Crystals that contain silver: effective hole mass and effective electron mass

Here we compare 7 crystals that contain silver. We calculate their effective hole mass and effective electron mass with r2SCAN, using VASP 6.6.1. Unlike the other columns, the mean atomic mass is not a calculated result but follows from the formula.

| crystal | structure | hole mass (mₑ) | electron mass (mₑ) | mean atomic mass (u) |
|---|---|---|---|---|
| AgNbO3 | R-3c | 1.7 | 0.45 | 50 |
| Ag4Br3Cl | P-43m | 0.7 | 0.26 | 88 |
| TaNbAg2O6 | C2 | 1.3 | 0.82 | 59 |
| Cs2InAgCl2F4 | I4/mmm | 1.2 | 0.45 | 64 |
| Rb2YAgCl6 | Fm-3m | 0.9 | 0.40 | 58 |
| AgBr | zinc blende | 0.6 | 0.24 | 94 |
| KAg2AsO4 | I-42m | 1.1 | 0.32 | 49 |

Of all entries, TaNbAg2O6 shows the largest effective electron mass (0.82 mₑ), while AgBr shows the smallest effective electron mass (0.24 mₑ). Where the effective hole mass is larger, the effective electron mass tends to be larger too. AgNbO3 and TaNbAg2O6 break the tendency. The effective hole mass is larger for AgNbO3 (1.7 mₑ, against 1.3 mₑ), while the effective electron mass is smaller for AgNbO3 (0.45 mₑ, against 0.82 mₑ). On average, the effective electron mass is 0.53 mₑ for the 3 crystals that contain oxygen and 0.34 mₑ for the others.